The table below lists the lattice parameter c and band gap of 8 crystals of space group I-42m that contain oxygen, calculated with RPBE in VASP 6.6.1. The mean atomic mass needed no calculation beyond the formula.

<table>
<tr><th>crystal</th><th>mean atomic mass (u)</th><th>c (Å)</th><th>band gap (eV)</th></tr>
<tr><td>CaTiAl2O6</td><td>23.8</td><td>7.2892</td><td>1.3</td></tr>
<tr><td>ScAl2GaO6</td><td>26.5</td><td>7.0345</td><td>2.1</td></tr>
<tr><td>SrTiAl2O6</td><td>28.5</td><td>7.3571</td><td>1.3</td></tr>
<tr><td>ScAl2InO6</td><td>31.0</td><td>7.2644</td><td>1.6</td></tr>
<tr><td>BaTiAl2O6</td><td>33.5</td><td>7.3351</td><td>1.5</td></tr>
<tr><td>LuScAl2O6</td><td>37.0</td><td>7.3198</td><td>3.1</td></tr>
<tr><td>ScAl2BiO6</td><td>40.4</td><td>7.5150</td><td>2.6</td></tr>
<tr><td>TiAl2PbO6</td><td>40.5</td><td>7.3735</td><td>1.1</td></tr>
</table>

The lattice parameter c was largest for ScAl2BiO6 (7.5150 Å) and smallest for ScAl2GaO6 (7.0345 Å). On the whole, the lattice parameter c tended to be larger where the mean atomic mass was higher. LuScAl2O6 and SrTiAl2O6 went against the tendency. The mean atomic mass was higher for LuScAl2O6 (37.0 u) than for SrTiAl2O6 (28.5 u), while the lattice parameter c of LuScAl2O6 (7.3198 Å) was smaller than that of SrTiAl2O6 (7.3571 Å).